This table contains 13 crystals that contain silver with their elastic constants C11, calculated with PBEsol in VASP. The mean atomic mass listed for each crystal follows directly from its formula.

| crystal | C11 (GPa) | mean atomic mass (u) |
|---|---|---|
| AgPO3 (R-3) | 348 | 37.37 |
| NiAg2Rh (P4/mmm) | 276 | 94.34 |
| AgAu (P4/mmm) | 212 | 152.42 |
| NiAg3 (Cu3Au type) | 162 | 95.58 |
| Ag2O (CdI2 type) | 149 | 77.25 |
| CrAgS2 (P-3m1) | 146 | 56.00 |
| Ag2O (antifluorite) | 143 | 77.25 |
| AlNiAg2 (F-43m) | 140 | 75.35 |
| InCu2Ag (F-43m) | 116 | 87.45 |
| MgAgP (half-Heusler) | 83 | 54.38 |
| AgI (rock salt) | 74 | 117.39 |
| Na3AgO (Pm-3m) | 61 | 38.57 |
| GaInAg2Te4 (I-4) | 61 | 113.84 |

There is no evident relation between mean atomic mass and elastic constant C11 among these crystals.